Crystals that contain tellurium: elastic constant C33 and transverse speed of sound

This table holds calculated elastic constant C33 and transverse speed of sound for 14 crystals that contain tellurium. The method was PBEsol, and the program was the unnamed code.

| crystal | structure | C33 (GPa) | transverse speed of sound (km/s) |
|---|---|---|---|
| KNaGa2Te4 | I422 | 65.8 | 1.60 |
| Pb3Te2S | I4/mmm | 127.0 | 1.83 |
| Mg2Zn3TeSe4 | R3m | 98.6 | 1.99 |
| ZnAu2GeTe4 | I-4 | 67.7 | 1.59 |
| BaCuTe2 | P4/nmm | 67.9 | 1.60 |
| Au2HgSiTe4 | I-42m | 62.3 | 1.42 |
| In2TeS2 | I4_1md | 30.1 | 1.53 |
| Zn5Te2Se3 | R3m | 106.8 | 2.18 |
| RbGaTe2 | P6_3/mmc | 62.8 | 1.41 |
| Mg2Be2TeSe3 | R3m | 121.7 | 2.39 |
| Mg3Te2Se | P3m1 | 64.1 | 1.85 |
| AlNi2AgTe4 | I-42m | 72.9 | 1.36 |
| La2BiTe | I4_1/amd | 148.2 | 1.96 |
| BaMo3Te3 | P6_3/m | 195.4 | 2.06 |

Mg2Be2TeSe3 has the highest transverse speed of sound in the table, 2.39 km/s. The lowest belongs to AlNi2AgTe4, with 1.36 km/s. As a rule, though not in every case, the crystals with a higher elastic constant C33 also have a higher transverse speed of sound. An exception is AlNi2AgTe4. Its elastic constant C33, 72.9 GPa, is higher than that of Mg3Te2Se, 64.1 GPa, but its transverse speed of sound, 1.36 km/s, is lower than the 1.85 km/s of Mg3Te2Se. Mean transverse speed of sound: 2.10 km/s for the 4 crystals that contain selenium, 1.64 km/s for the others.